## The effective hole mass and band gap of crystals that contain zinc from calculation

The 9 crystals that contain zinc in the table were treated with vdW-DF in SIESTA, and their effective hole mass and band gap are given as calculated. All structures were first relaxed with PBE and then used for these calculations. The mean atomic mass is not a calculated result but follows directly from the chemical formula.

```
crystal               mean atomic mass (u)  hole mass (mₑ)  band gap (eV)
Mg9Zn2CdO12 (C2/m)                    27.2           1.127           3.04
Mg9ZnCd2O12 (C2/m)                    29.2           1.080           2.67
MgZn2O3 (Imm2)                        33.8           0.728           1.82
Zn3Ge3P4Cl4 (Imm2)                    48.6           0.537           0.43
MgZn2CdS4 (P-42m)                     49.5           0.460           2.25
Y4MgZnSe8 (F-43m)                     76.9           0.447           0.86
MgZn2CdSe2S2 (P-42m)                  61.2           0.408           1.72
MgZn2CdSe2S2 (Cmm2)                   61.2           0.391           1.69
MgZn2CdSe4 (P-42m)                    72.9           0.309           1.49
```

The mean atomic mass broadly decreases as the band gap increases across the table. Compared with Zn3Ge3P4Cl4, MgZn2CdSe2S2 (P-42m) has a larger band gap (1.72 eV against 0.43 eV) but a higher mean atomic mass (61.2 u against 48.6 u), contrary to the trend. A mean band gap of 2.14 eV is found for the 6 crystals that contain cadmium, compared with 1.04 eV for all others. Mg9Zn2CdO12 has the largest band gap in the table, at 3.04 eV, and Zn3Ge3P4Cl4 the smallest, at 0.43 eV.